**Distance to the site's neighbours and change in volume per atom for a set of point defects in crystals that contain vanadium**

For 12 point defects in crystals that contain vanadium, the distance to the site's neighbours and change in volume per atom given here were calculated with r2SCAN+SOC, using the unnamed code.

\begin{tabular}{lrrrr}
\hline
crystal & crystal structure & defect & mean distance to neighbours (Å) & change in volume (\%) \\
\hline
VAg3Te4 & P-43m & 25\% Bi & 2.78 & -0.516 \\
ZrV2 & cubic Laves & 12.5\% Hf & 3.04 & -0.144 \\
VRu & CsCl type & Ti-doped, cell of 32 atoms & 2.59 & 0.488 \\
VIr3 & Cu3Au type & W-doped, cell of 32 atoms & 2.71 & 0.641 \\
V3Si & Pm-3n & Ga-doped, cell of 32 atoms & 2.67 & 0.642 \\
VIr & P4/mmm & W-doped, cell of 32 atoms & 2.70 & 0.646 \\
TaV2 & cubic Laves & Sn-doped, cell of 24 atoms & 3.03 & 0.833 \\
VB2 & P6/mmm & W-doped, cell of 24 atoms & 2.33 & 1.751 \\
VAl3 & I4/mmm & 20\% Ta & 2.78 & 1.807 \\
BiVO4 & I4\_1/a & P-doped, cell of 24 atoms & 2.54 & 3.435 \\
VSiC2 & P3m1 & 12.5\% Bi & 2.30 & 3.814 \\
LuVO4 & I4\_1/a & 12.5\% Se & 2.27 & 15.413 \\
\hline
\end{tabular}

- Among the crystals listed, LuVO4 with 12.5% Se has the largest change in volume per atom, at 15.413 %, and VAg3Te4 with 25% Bi the smallest, at -0.516 %.
- For most pairs of crystals in the table, the one with the larger distance to the site's neighbours has the smaller change in volume per atom.
- One departure from this pattern concerns VAl3 with 20% Ta and Ti-doped VRu. The distance to the site's neighbours of VAl3 with 20% Ta is larger (2.78 Å against 2.59 Å), while its change in volume per atom is larger (1.807 % against 0.488 %).
- Another case of this kind concerns Sn-doped TaV2 and W-doped VIr3. The distance to the site's neighbours of Sn-doped TaV2 is larger, at 3.03 Å as opposed to 2.71 Å, while its change in volume per atom is larger, with 0.833 % for Sn-doped TaV2 and 0.641 % for W-doped VIr3.
- VSiC2 with 12.5% Bi and LuVO4 with 12.5% Se have nearly the same distance to the site's neighbours, 2.30 Å and 2.27 Å, yet differ clearly in change in volume per atom, with 3.814 % against 15.413 %.